# Band gap, mean nearest-neighbour distance and formation energy computed for crystals that contain oxygen

The table below lists the band gap, mean nearest-neighbour distance and formation energy of 16 crystals that contain oxygen, all calculated with LDA in GPAW.

```
crystal     structure  band gap (eV)  mean nearest-neighbour distance (Å)  formation energy (eV/atom)
Hf2TaWO8         Cmmm            0.0                               2.0105                       -3.11
BaSr2Co3O6         C2            0.0                               2.0049                       -1.91
SiSe2O6        P2_1/c            4.2                               1.7293                       -1.67
TaAlPb2O6      P4/mmm            1.3                               2.0631                       -2.53
BaZr2PbO6        Amm2            3.4                               2.1337                       -3.24
BeSO4             I-4            7.1                               1.4962                       -2.17
Ga6O             R-3m            0.0                               2.1006                       -0.34
Sr2ZrRuO6      P4/mbm            0.0                               2.0909                       -2.93
LuPO4        I4_1/amd            6.1                               1.6577                       -3.32
BaSrTaAlO6      F-43m            3.6                               2.0958                       -3.43
ZnCdSiGeO6         R3            2.7                               1.8560                       -2.11
MgSi2GeO6          R3            2.8                               1.8018                       -2.62
Sc2SeO2         I-4m2            0.7                               2.1200                       -3.05
ZnGeO3            R-3            2.6                               1.8891                       -1.92
BeO          P4_2/mnm            7.3                               1.6100                       -3.02
Sc2GaInO6       P-3m1            2.3                               2.0364                       -2.82
```

Ga6O has the highest formation energy in the table, at -0.34 eV/atom. The lowest formation energy belongs to BaSrTaAlO6, at -3.43 eV/atom. The formation energy does not follow the band gap in any obvious way in this set.